## Table of maximum zone-centre phonon frequency without LO shift and mean nearest-neighbour distance for crystals that contain palladium

For 19 crystals that contain palladium we give the maximum zone-centre phonon frequency without LO shift and mean nearest-neighbour distance. All values were computed with PET-MAD-S 1.6 using UPET.

| crystal | max. phonon at Γ, no LO shift (cm⁻¹) | mean nearest-neighbour distance (Å) |
|---|---|---|
| Pd2IN (P4_2) | 771.17 | 2.08 |
| Cs2AgPdF6 (Fm-3m) | 423.49 | 2.31 |
| LiPd2Ge (Heusler) | 392.32 | 2.61 |
| Pd8PI (P-4) | 321.37 | 2.38 |
| Mg2Pd (antifluorite) | 253.80 | 2.72 |
| Zn2AlPd (F-43m) | 246.14 | 2.64 |
| InCuPd2 (P3m1) | 236.31 | 2.68 |
| InPd4Ge (P-6m2) | 231.25 | 2.62 |
| LaPdRuSn2 (I-4m2) | 210.57 | 2.80 |
| Pd3Mo (I4/mmm) | 206.02 | 2.73 |
| InPd5Sn (R3m) | 199.86 | 2.66 |
| InAu3Pd4 (P-3m1) | 194.80 | 2.69 |
| PdIr2 (I4/mmm) | 188.96 | 2.68 |
| ZrZn2AuPd4 (R-3m) | 187.96 | 2.70 |
| CuAuPd2Sn2 (P-3m1) | 165.42 | 2.73 |
| Hf2ZnPd (Heusler) | 157.66 | 2.85 |
| PdTe (NiAs type) | 156.63 | 2.82 |
| PdSn2Pb2 (P2/c) | 141.77 | 2.85 |
| La2Pd2Pb (P4/mbm) | 137.62 | 2.96 |

Where the maximum zone-centre phonon frequency without LO shift is higher, the mean nearest-neighbour distance is mostly smaller. Compare Mg2Pd with InPd5Sn: the maximum zone-centre phonon frequency without LO shift is 253.80 cm⁻¹ and 199.86 cm⁻¹ respectively, so Mg2Pd has the higher maximum zone-centre phonon frequency without LO shift, yet its mean nearest-neighbour distance is larger (2.72 Å against 2.66 Å). Likewise, LaPdRuSn2 and PdIr2 do not follow the pattern. LaPdRuSn2 has the higher maximum zone-centre phonon frequency without LO shift, 210.57 cm⁻¹ against 188.96 cm⁻¹. Its mean nearest-neighbour distance, however, is larger than the one obtained for PdIr2: 2.80 Å compared with 2.68 Å. Not every crystal here need be one that can be made, since some exist only on paper, and the calculations do not settle this.